Computed distance to the site's neighbours, density of states near the Fermi level, maximum atomic spin moment and change in volume per atom for point defects in crystals that contain sulfur

The distance to the site's neighbours, density of states near the Fermi level, maximum atomic spin moment and change in volume per atom of 9 point defects in crystals that contain sulfur were computed with PBE+D3(BJ) in the unnamed code. The table collects the results.

| crystal | crystal structure | defect | mean distance to neighbours (Å) | DOS within 0.4 eV of the Fermi level (states/eV per atom) | max. spin moment of an atom (μB) | change in volume (%) |
|---|---|---|---|---|---|---|
| VMoS4 | P-6m2 | Sb-doped, cell of 24 atoms | 2.7909 | 0.48 | 0.492 | 0.39 |
| ZrVS4 | P-6m2 | As-doped, +1% biaxial strain in the (0001) plane, cell of 24 atoms | 2.7808 | 0.56 | 0.706 | -0.81 |
| Ti2VSe2S4 | P3m1 | I-doped, cell of 36 atoms | 2.7687 | 0.41 | 1.031 | 2.74 |
| NiPS3 | C2/m | 25% Mg | 2.5608 | 0.21 | 1.253 | 3.39 |
| VWSe2S2 | P3m1 | 12.5% As | 2.5334 | 0.43 | 0.648 | -0.14 |
| VWS4 | P-6m2 | Ta-doped, cell of 24 atoms | 2.4348 | 0.40 | 0.672 | 1.17 |
| LiTi3S6 | P-3m1 | V-doped, cell of 40 atoms | 2.4062 | 0.37 | 1.379 | -0.29 |
| NbWS4 | P-6m2 | V-doped, cell of 24 atoms | 2.3733 | 0.34 | 0.628 | -1.41 |
| TaW2MoS8 | Pmm2 | Fe-doped, cell of 48 atoms | 2.3047 | 0.31 | 0.804 | -0.79 |

The distance to the site's neighbours ranges from 2.3047 Å for Fe-doped TaW2MoS8 to 2.7909 Å for Sb-doped VMoS4. Where the density of states near the Fermi level is higher, the distance to the site's neighbours is usually larger too. For V-doped LiTi3S6 and NiPS3 with 25% Mg the order is not as expected. V-doped LiTi3S6 has a higher density of states near the Fermi level (0.37 states/eV per atom against 0.21 states/eV per atom) and a smaller distance to the site's neighbours (2.4062 Å against 2.5608 Å).